# Computed volume per atom and formation energy for crystals of space group P3m1

The volume per atom and formation energy of 10 crystals of space group P3m1 were calculated with PBE+D3 in CP2K 2026.2, and the results are collected in the following table. The mean atomic mass is included for reference. It is derived from the formula rather than from the calculations.

```
crystal     volume per atom (Å³)  mean atomic mass (u)  formation energy (eV/atom)
SiSn3                     32.076                 96.05                       0.146
In2AsP                    27.644                 83.88                      -0.252
Al2GePbI2                 29.208                 97.93                      -0.244
GaAlN2                    11.095                 31.18                      -1.004
Na2Li2SeS3                19.929                 29.38                      -0.953
AlInBiP                   28.831                 95.44                      -0.024
Ge2SnPb                   31.392                117.79                       0.173
Sn3Se2S4                  24.458                 71.37                      -0.393
ZnPbAsP                   25.382                 94.62                      -0.003
SiPbP2                    26.190                 74.31                       0.044
```

A higher formation energy is, for most entries, accompanied by a larger volume per atom. SiPbP2 and Al2GePbI2 run counter to this tendency. With 0.044 eV/atom, SiPbP2 has a higher formation energy than Al2GePbI2 with -0.244 eV/atom, but a smaller volume per atom: 26.190 Å³ compared with 29.208 Å³. Among these crystals, Ge2SnPb has the highest formation energy (0.173 eV/atom) and GaAlN2 the lowest formation energy (-1.004 eV/atom). The 4 crystals that contain lead have a mean formation energy of -0.008 eV/atom, compared with -0.413 eV/atom for the others.